Listed here are 7 crystals of space group P2/m that contain nitrogen with their lattice parameter b, minimum optical phonon frequency and shear modulus. I obtained every value from PET-OMat-S calculations run in UPET.

| crystal | b (Å) | min. optical phonon at Γ (cm⁻¹) | shear modulus (GPa) |
|---|---|---|---|
| YScIn2N4 | 3.37 | 101.9 | 85 |
| ZrTi2WN4 | 3.07 | -118.4 | 126 |
| HfTi2TaN4 | 3.10 | 41.1 | 135 |
| HfTi2NbN4 | 3.10 | 36.3 | 136 |
| Hf3Ti5N8 | 3.10 | 92.5 | 146 |
| HfTi2VN4 | 3.06 | -65.2 | 146 |
| Ta3WN4 | 2.89 | 75.5 | 209 |

The lattice parameter b ranges from 2.89 Å for Ta3WN4 to 3.37 Å for YScIn2N4. Crystals with a higher shear modulus mostly have a smaller lattice parameter b. HfTi2NbN4 and ZrTi2WN4 go against this: HfTi2NbN4 has the higher shear modulus of the two (136 GPa against 126 GPa), yet its lattice parameter b is larger (3.10 Å against 3.07 Å). Negative values in the phonon frequency table stand for imaginary frequencies. Where one appears, I take it to mean that the structure is unstable as given. Calculations of this kind do not show whether all of these crystals can be made, and some of them exist only on paper.